**Sheets that contain bismuth: band gap, electron affinity and mean nearest-neighbour distance**

This table covers 14 sheets that contain bismuth. Their band gap, electron affinity and mean nearest-neighbour distance were calculated in VASP at the LDA level.

| crystal | form | band gap (eV) | electron affinity (eV) | mean nearest-neighbour distance (Å) |
|---|---|---|---|---|
| Bi2S3 | single layer | 0.98 | 5.539 | 2.75 |
| BiSb3Se6 | single layer | 0.49 | 5.166 | 2.79 |
| BiSBr | single layer | 1.55 | 5.218 | 2.81 |
| Bi3SbSe6 | single layer | 0.63 | 5.280 | 2.83 |
| BiSbTeSe2 | single layer | 0.82 | 4.944 | 2.85 |
| Bi2Se3 | 2 layers | 0.37 | 5.389 | 2.88 |
| Bi2Te2S | 2 layers | 0.46 | 4.849 | 2.98 |
| BiSb3Te6 | single layer | 0.71 | 4.511 | 3.00 |
| GeBi2Te4 | 2 layers | 0.48 | 4.453 | 3.00 |
| Bi3SbTe6 | single layer | 0.82 | 4.602 | 3.03 |
| SnBiSbTe4 | single layer | 0.61 | 4.525 | 3.04 |
| SnBi2Te4 | single layer | 0.68 | 4.556 | 3.06 |
| Bi2Te3 | turned 180°, Te over Te | 0.69 | 4.626 | 3.07 |
| PbBi2Te4 | single layer | 0.94 | 4.589 | 3.09 |

Across the table, electron affinity and mean nearest-neighbour distance mostly move in opposite directions, a larger electron affinity usually meaning a smaller mean nearest-neighbour distance. Despite an electron affinity of 4.626 eV, larger than the 4.511 eV of BiSb3Te6, Bi2Te3 has a mean nearest-neighbour distance of 3.07 Å, which is larger than the 3.00 Å of BiSb3Te6. PbBi2Te4 is another exception: its electron affinity of 4.589 eV is larger than the 4.453 eV of GeBi2Te4, yet its mean nearest-neighbour distance of 3.09 Å is larger than the 3.00 Å of GeBi2Te4.